Scope: 8 point defects in crystals that contain nitrogen. Quantities: maximum shift of a host atom, defect formation energy, outward shift of the neighbours and density of states near the Fermi level. Method: PBEsol, run in VASP.

```
crystal   crystal structure                                                                  defect  max. shift of a host atom (Å)  defect formation energy (eV)  mean outward shift of neighbours (Å)  DOS within 0.4 eV of the Fermi level (states/eV per atom)
In3SbPN                P3m1                                      P-on-Sb antisite, cell of 24 atoms                          0.345                        -0.590                                -0.199                                                       0.19
WMo3N4                P-6m2                              Mo vacancy (site 1 of 2), cell of 31 atoms                          0.168                         1.291                                 0.025                                                       0.38
CrMoN2                 P3m1                               N vacancy (site 1 of 4), cell of 31 atoms                          0.164                         1.516                                 0.018                                                       0.55
TiNb4CN4               C2/m                      Nb vacancy (next to 2 C and 4 N), cell of 29 atoms                          0.147                         2.001                                 0.005                                                       0.38
WMoN2                  P3m1                               W vacancy (site 2 of 2), cell of 31 atoms                          0.112                        -0.808                                -0.006                                                       0.36
Zr2HfCN2              P-3m1                                            Zr vacancy, cell of 23 atoms                          0.109                         5.254                                 0.089                                                       0.16
ZrHfN2                P-6m2  Hf vacancy, −1.2% biaxial strain in the (0001) plane, cell of 35 atoms                          0.100                         4.313                                 0.097                                                       0.27
TaNbCN                  R3m                                     Ta-on-Nb antisite, cell of 28 atoms                          0.023                         0.103                                -0.019                                                       0.31
```

As a rule, the defect formation energy is higher for the crystals whose outward shift of the neighbours is larger. The Mo vacancy in WMo3N4 departs from the tendency relative to the Nb vacancy in TiNb4CN4: a larger outward shift of the neighbours (0.025 Å against 0.005 Å) with a lower defect formation energy (1.291 eV against 2.001 eV). Of all entries, the Zr vacancy in Zr2HfCN2 has the highest defect formation energy (5.254 eV). The lowest belongs to the W vacancy in WMoN2 (-0.808 eV).

The defects are neutral. Their energies are for atoms exchanged with the pure elements.